Calculated density and lattice parameter a for crystals of space group R-3m

Calculated values of density and lattice parameter a follow for 8 crystals of space group R-3m. Method: revPBE+D3. Program: SIESTA 5.4.2. Mean atomic mass is included for reference. It is derived from the formula alone.

\begin{tabular}{lrrr}
\hline
crystal & mean atomic mass (u) & density (g/cm³) & a (Å) \\
\hline
MgCl2 & 32 & 2.340 & 3.6686 \\
MgBr2 & 61 & 3.784 & 3.8511 \\
MgI2 & 93 & 4.424 & 4.1644 \\
Sb2S3 & 68 & 4.563 & 3.9615 \\
NaInO2 & 42 & 5.394 & 3.2804 \\
RbLuSe2 & 105 & 5.771 & 4.1690 \\
GaAlN2 & 31 & 5.788 & 2.9346 \\
Sb2Te3 & 125 & 6.251 & 4.3541 \\
\hline
\end{tabular}

The trend is positive. Crystals whose mean atomic mass is higher usually show a larger lattice parameter a. Compare NaInO2 and MgCl2. Mean atomic mass: 42 u and 32 u. Lattice parameter a: 3.2804 Å and 3.6686 Å. So NaInO2 has the higher mean atomic mass but the smaller lattice parameter a.